**Crystals that contain platinum compared by density of states near the Fermi level and net spin moment per atom**

For 7 crystals that contain platinum we calculated density of states near the Fermi level and net spin moment per atom with PBE, using GPAW, and collected the results in the table. All structures used here come from a prior relaxation with PBEsol. The mean atomic mass needs no calculation, since the formula already fixes it.

| crystal | structure | DOS within 0.2 eV of the Fermi level (states/eV per atom) | mean atomic mass (u) | net moment per atom (μB) |
|---|---|---|---|---|
| MnCo2Ni4Pt | Pmm2 | 1.47 | 75.3 | 0.99 |
| CoNiPdPt | Pmmm | 1.35 | 104.8 | 0.86 |
| CoNiPt2 | P2/m | 1.21 | 126.9 | 0.79 |
| Mn3Pt | Cu3Au type | 1.13 | 90.0 | 0.45 |
| MnGaPt | half-Heusler | 1.03 | 106.6 | 1.22 |
| Fe3PdPt | P4mm | 0.72 | 93.8 | 1.78 |
| CrPtTe2 | P-3m1 | 0.64 | 125.6 | 0.78 |

The net spin moment per atom ranges from 0.45 μB for Mn3Pt up to 1.78 μB for Fe3PdPt. Sorting the crystals by mean atomic mass leaves the net spin moments per atom without a clear trend.